For 9 elemental crystals, the Fermi velocity and density of states near the Fermi level given below were calculated with r2SCAN+rVV10 using VASP 6.6.1. Before these calculations, the structures were relaxed with r2SCAN.

```
crystal        mean Fermi velocity (×10⁵ m/s)  DOS within 0.2 eV of the Fermi level (states/eV per atom)
Ag (fcc)                                 14.6                                                        0.3
Sn (I4_1/amd)                            13.4                                                        0.4
K (bcc)                                   9.0                                                        0.7
Mo (bcc)                                  8.4                                                        0.6
Cs (bcc)                                  6.2                                                        1.2
Cr (bcc)                                  5.7                                                        0.6
S (C2/m)                                  5.0                                                        0.4
La (fcc)                                  4.1                                                        1.8
Pd (fcc)                                  2.9                                                        2.2
```

The density of states near the Fermi level ranges from 0.3 states/eV per atom for Ag to 2.2 states/eV per atom for Pd. The density of states near the Fermi level broadly runs against the Fermi velocity: crystals whose Fermi velocity is higher mostly have a lower density of states near the Fermi level. The tendency does not hold for K and S: the Fermi velocity of K is higher (9.0 ×10⁵ m/s against 5.0 ×10⁵ m/s), while its density of states near the Fermi level is higher (0.7 states/eV per atom against 0.4 states/eV per atom).